**Computed minimum direct gap and formation energy of selected crystals of space group C2/m**

For 9 crystals of space group C2/m, the minimum direct gap and formation energy given here were calculated with PBEsol, using CP2K. The column for mean atomic mass needs no calculation, since it follows from the chemical formula.

```
crystal    minimum direct gap (eV)  mean atomic mass (u)  formation energy (eV/atom)
NaAgH2F4                      2.25                 26.11                      −1.761
TiO2                          2.96                 26.62                      −3.140
V2CdO6                        2.49                 34.48                      −2.132
HfTi3O8                       1.89                 37.51                      −3.246
Y2ScAlN4                      1.11                 38.22                      −1.655
NbNO                          1.84                 40.97                      −1.796
Sc3In2N5                      1.60                 43.45                      −1.195
Sr2BiSbO6                     2.59                 60.20                      −2.035
Pb5TeSe4                      0.23                147.95                      −0.511
```

As a rule, though with some exceptions, the crystals with the higher formation energies have the smaller minimum direct gaps. Not every pair follows the pattern. For Sr2BiSbO6 and HfTi3O8, the formation energies are −2.035 eV/atom and −3.246 eV/atom, so Sr2BiSbO6 has the higher formation energy, yet the minimum direct gaps are 2.59 eV and 1.89 eV, and the minimum direct gap of Sr2BiSbO6 is the larger one.